A computational survey of volume per atom, maximum zone-centre phonon frequency without LO shift and density in crystals that contain indium

Calculated values of the volume per atom, maximum zone-centre phonon frequency without LO shift and density are presented for 13 crystals that contain indium. The calculations were carried out with SIESTA at the vdW-DF-C09 level. The mean atomic mass is not a calculated quantity but follows directly from the chemical formula.

```
crystal,mean atomic mass (u),volume per atom (Å³),"max. phonon at Γ, no LO shift (cm⁻¹)",density (g/cm³)
InCd2Ag (F-43m),111.9,20.4,129.8,9.1
InN (rock salt),64.4,12.9,281.1,8.3
InTe (I4/mcm),121.2,31.6,183.2,6.4
InBSbN (P3m1),65.3,17.5,842.0,6.2
InSe (I4/mcm),96.9,27.3,227.4,5.9
In3AgSb2Te2 (P-4m2),118.9,34.7,183.0,5.7
In2TeSe (R3m),109.1,32.4,213.5,5.6
In3Sb2As (Imm2),110.5,32.9,212.6,5.6
InSb (zinc blende),118.3,35.3,179.3,5.6
AlGaIn2Sb4 (Amm2),101.7,32.2,299.9,5.2
InBSbP (R3m),69.6,22.1,678.8,5.2
GaIn2As2P (Imm2),80.0,25.9,316.1,5.1
AlIn3As4 (P-43m),83.9,27.3,329.2,5.1
```

Across the table, the maximum zone-centre phonon frequency without LO shift spans from 129.8 cm⁻¹ in InCd2Ag up to 842.0 cm⁻¹ in InBSbN. In broad terms, the mean atomic mass tends to be lower where the maximum zone-centre phonon frequency without LO shift is higher. InTe and InCd2Ag run counter to this tendency. The maximum zone-centre phonon frequency without LO shift of InTe (183.2 cm⁻¹) exceeds that of InCd2Ag (129.8 cm⁻¹), whereas the mean atomic mass of InTe (121.2 u) is higher than that of InCd2Ag (111.9 u). The tendency is broken too by AlIn3As4 relative to InN: despite the higher maximum zone-centre phonon frequency without LO shift of AlIn3As4 (329.2 cm⁻¹, against 281.1 cm⁻¹ for InN), the mean atomic mass of AlIn3As4 (83.9 u) is higher than that of InN (64.4 u).